The 7 point defects in crystals that contain ruthenium in the table below were calculated with r2SCAN+D3(BJ) in the unnamed plane-wave code, and for each we give the change in volume per atom and density of states near the Fermi level.

```json
[
  {"crystal": "Ru2B3", "crystal structure": "P6_3/mmc", "defect": "Ga-doped, cell of 40 atoms", "change in volume (%)": 2.7, "DOS within 0.4 eV of the Fermi level (states/eV per atom)": 0.222},
  {"crystal": "Mg2Ga3Ru", "crystal structure": "R-3m", "defect": "Al-doped, cell of 24 atoms", "change in volume (%)": 0.0, "DOS within 0.4 eV of the Fermi level (states/eV per atom)": 0.369},
  {"crystal": "Ti3Ta3Cu2Ru4", "crystal structure": "P-3m1", "defect": "16.7% Sc", "change in volume (%)": 1.0, "DOS within 0.4 eV of the Fermi level (states/eV per atom)": 0.482},
  {"crystal": "Al3Ru2", "crystal structure": "I4/mmm", "defect": "In-doped, cell of 45 atoms", "change in volume (%)": 1.2, "DOS within 0.4 eV of the Fermi level (states/eV per atom)": 0.282},
  {"crystal": "TiRu", "crystal structure": "CsCl type", "defect": "Nb-doped, cell of 32 atoms", "change in volume (%)": 0.6, "DOS within 0.4 eV of the Fermi level (states/eV per atom)": 0.297},
  {"crystal": "Ru", "crystal structure": "hcp", "defect": "Al-doped, cell of 36 atoms", "change in volume (%)": 0.2, "DOS within 0.4 eV of the Fermi level (states/eV per atom)": 0.798},
  {"crystal": "Nb3Ru", "crystal structure": "P4/mmm", "defect": "Ti-doped, cell of 32 atoms", "change in volume (%)": -0.4, "DOS within 0.4 eV of the Fermi level (states/eV per atom)": 0.601}
]
```

- As a rule, though not a strict one, the density of states near the Fermi level decreases as the change in volume per atom increases.
- Compare Ti3Ta3Cu2Ru4 with 16.7% Sc and Al-doped Mg2Ga3Ru. Ti3Ta3Cu2Ru4 with 16.7% Sc has the larger change in volume per atom, 1.0 % against 0.0 %, yet the density of states near the Fermi level of Ti3Ta3Cu2Ru4 with 16.7% Sc, at 0.482 states/eV per atom, is higher than the 0.369 states/eV per atom of Al-doped Mg2Ga3Ru.
- The density of states near the Fermi level ranges from 0.222 states/eV per atom for Ga-doped Ru2B3 to 0.798 states/eV per atom for Al-doped Ru.